### Results for crystals of space group Cmmm: density and volume per atom

Listed are 8 crystals of space group Cmmm with their density and volume per atom, as calculated in CP2K with LDA. The mean atomic mass was derived from the formula alone.

\begin{tabular}{lrrr}
\hline
crystal & density (g/cm³) & mean atomic mass (u) & volume per atom (Å³) \\
\hline
GaIn2 & 7.384 & 99.8 & 22.4 \\
TiSnO4 & 5.847 & 38.4 & 10.9 \\
Y2Sc5InN8 & 5.490 & 39.3 & 11.9 \\
TiGeO4 & 5.311 & 30.7 & 9.6 \\
SiGeN2F2 & 4.717 & 27.8 & 9.8 \\
VCdO3 & 4.482 & 42.3 & 15.7 \\
Sc3AlN4 & 4.418 & 27.2 & 10.2 \\
TiSiO4 & 4.361 & 23.3 & 8.9 \\
\hline
\end{tabular}

In most pairs of crystals, the one with the higher mean atomic mass also had the larger volume per atom. TiGeO4 and Sc3AlN4 did not fit the tendency. TiGeO4 had the higher mean atomic mass, 30.7 u against 27.2 u, and still the smaller volume per atom, 9.6 Å³ against 10.2 Å³. The largest volume per atom was found for GaIn2, at 22.4 Å³. The smallest volume per atom was that of TiSiO4, at 8.9 Å³. The series TiSiO4 8.9 Å³, TiGeO4 9.6 Å³, TiSnO4 10.9 Å³ replaced one element by the next in its group, and each step raised the volume per atom.